**Crystals that contain iodine: band gaps**

Below you'll find band gaps for 7 crystals that contain iodine. These are calculated values. I used SIESTA with optB88-vdW. All crystal structures come from an earlier relaxation with PBE. The mean atomic mass is not a result of the runs. It comes from the formula.

| crystal | structure | band gap (eV) | mean atomic mass (u) |
|---|---|---|---|
| CsRbHgPdI6 | P4_2/mmc | 0.85 | 128.7 |
| CsRbHgPdI6 | I-4m2 | 0.85 | 128.7 |
| CsRbHgPdI6 | P4/nmm | 0.86 | 128.7 |
| RbPb2IO6 | Fm-3m | 1.88 | 72.3 |
| LiPb2IO6 | Fm-3m | 2.01 | 64.4 |
| KPb2IO6 | Fm-3m | 2.17 | 67.6 |
| NaPb2IO6 | Fm-3m | 2.39 | 66.0 |

Mean atomic mass and band gap tend to go opposite ways. Where the mean atomic mass is higher, the band gap is usually smaller. Compare KPb2IO6 with LiPb2IO6. KPb2IO6 has a higher mean atomic mass (67.6 u against 64.4 u). Its band gap, though, is larger: 2.17 eV against 2.01 eV. The 4 crystals that contain lead have a mean band gap of 2.11 eV. The others average 0.85 eV.